UPET calculations with PET-OMAD-S gave the shear modulus and formation energy of the 9 crystals of space group Imm2 that contain germanium tabulated below.

| crystal | shear modulus (GPa) | formation energy (eV/atom) |
|---|---|---|
| CsRbGeI5Br | 4.3 | -0.98 |
| Si3Ge3Sn4 | 27.6 | 0.10 |
| Si3GeSn2 | 31.3 | 0.11 |
| La2AlPtGe2 | 35.5 | -0.93 |
| SiGe2 | 43.2 | 0.01 |
| Si9Ge | 49.4 | 0.00 |
| Si4Ge2SnC3 | 70.9 | 0.30 |
| Si3GeC2 | 106.7 | 0.07 |
| W5Si9Ge | 165.6 | -0.40 |

The formation energy and the shear modulus show no clear relation in this table. Crystals that contain tin (3 in the table) average 0.17 eV/atom in formation energy, the remaining ones -0.37 eV/atom.